For this exercise we took 17 crystals that contain cadmium and calculated their Debye temperature, bulk modulus and band gap with PBEsol, using the unnamed code. The results are in the table.

```
crystal          structure  elastic Debye temperature (K)  bulk modulus (GPa)  band gap (eV)
K4CdAsP                R3m                         183.76               16.67            0.7
ZnCdTe2                 Cm                         188.50               45.42            0.8
LiCd3           Cu3Au type                         187.94               49.14            0.0
MgZnCd2TeSe3            P1                         201.72               50.09            1.0
Mg2Cd2TeS3              Cm                         227.54               51.84            1.0
Zn2Cd4Te3S3             C2                         205.05               52.86            0.6
Cd6Se5S               P3m1                         184.65               53.15            0.6
CdAg2SiSe4           I-42m                         191.16               58.32            0.3
CdS               wurtzite                         217.75               61.26            1.1
CdPbSeS             P4/mmm                         227.25               62.23            0.0
Cd2Si         antifluorite                         197.83               63.19            0.0
CdP4                P2_1/c                         337.43               64.92            0.2
CdPbS2                C2/m                         237.31               67.25            0.5
YCd3                 Fm-3m                         216.72               69.10            0.0
Cd3PbS4              Pm-3m                         268.87               74.18            0.0
Zn2CdC3N6             C2/m                         391.97              113.41            2.1
Mg2CdO3             P2_1/m                         587.63              149.53            1.9
```

The Debye temperature and the bulk modulus tended to move together. Crystals whose Debye temperature was higher mostly had a bulk modulus that was higher. Not all crystals followed this. Compared with Cd2Si, Mg2Cd2TeS3 had a higher Debye temperature, 227.54 K against 197.83 K, and still a lower bulk modulus, 51.84 GPa against 63.19 GPa.

We found a further exception when we compared MgZnCd2TeSe3 with Cd6Se5S. The Debye temperature of MgZnCd2TeSe3 was higher, at 201.72 K against 184.65 K, while its bulk modulus was lower, at 50.09 GPa against 53.15 GPa. Looking down the bulk modulus column, we found the largest value for Mg2CdO3 (149.53 GPa) and the smallest for K4CdAsP (16.67 GPa).

With PBEsol, calculated band gaps usually come out smaller than measured ones.